Crystals of three elements, calculated density and mean nearest-neighbour distance

The following density and mean nearest-neighbour distance values were obtained from MACE 0.3.16 calculations with MACE-MPA-0+D3(BJ). The set comprised 11 crystals of three elements. The mean atomic mass listed was obtained from the formula of each crystal.

\begin{tabular}{lrrrr}
\hline
crystal & structure & mean atomic mass (u) & density (g/cm³) & mean nearest-neighbour distance (Å) \\
\hline
NbAlO4 & Pnc2 & 30.65 & 4.9 & 1.89 \\
Gd2SeO2 & P-3m1 & 85.09 & 8.0 & 2.44 \\
Ca2SiO4 & I4/mmm & 24.61 & 3.8 & 1.94 \\
SrSnO3 & I4/mcm & 50.87 & 6.3 & 2.17 \\
YScO3 & R32 & 36.37 & 4.6 & 2.16 \\
ZnPb3S4 & R-3m & 101.90 & 7.3 & 2.82 \\
BaMg2P2 & P-3m1 & 49.58 & 3.4 & 2.73 \\
LiNbO2 & P6\_3/mmc & 32.96 & 5.6 & 2.14 \\
LaScO3 & P-3m1 & 46.37 & 5.7 & 2.23 \\
WTeSe & R3m & 130.14 & 9.8 & 2.61 \\
ZnBe3O4 & Amm2 & 19.55 & 3.8 & 1.66 \\
\hline
\end{tabular}

Crystals with a higher mean atomic mass generally had a larger mean nearest-neighbour distance as well. Gd2SeO2 and BaMg2P2 went against this trend. Gd2SeO2 had the higher mean atomic mass of the two (85.09 u against 49.58 u), yet its mean nearest-neighbour distance was smaller: 2.44 Å against 2.73 Å. The largest mean nearest-neighbour distance in the table belonged to ZnPb3S4, at 2.82 Å, and the smallest to ZnBe3O4, at 1.66 Å.